This table collects PBEsol results for the work function and surface energy of 7 films with (010) faces that contain copper. I performed the calculations with VASP 6.6.1.

```json
[
  {"crystal": "Mg3Cu5(010)", "crystal structure": "Amm2", "film": "6.0 Å", "work function (eV)": 4.1, "surface energy (J/m²)": 1.42},
  {"crystal": "Al3Cu2(010)", "crystal structure": "C2/m", "film": "17.5 Å", "work function (eV)": 4.1, "surface energy (J/m²)": 1.25},
  {"crystal": "AlCu(010)", "crystal structure": "P2_1/m", "film": "8.1 Å", "work function (eV)": 4.3, "surface energy (J/m²)": 1.55},
  {"crystal": "CdCuGe(010)", "crystal structure": "Ima2", "film": "12.7 Å", "work function (eV)": 4.4, "surface energy (J/m²)": 0.74},
  {"crystal": "VCoCu(010)", "crystal structure": "Imm2", "film": "10.5 Å", "work function (eV)": 4.6, "surface energy (J/m²)": 3.04},
  {"crystal": "Cu3AgPt2(010)", "crystal structure": "Amm2", "film": "7.4 Å", "work function (eV)": 4.9, "surface energy (J/m²)": 1.76},
  {"crystal": "CdCu2SnO4(010)", "crystal structure": "C2/m", "film": "4.9 Å", "work function (eV)": 4.9, "surface energy (J/m²)": 0.95}
]
```

In these data, knowing the work function of a crystal says little about its surface energy.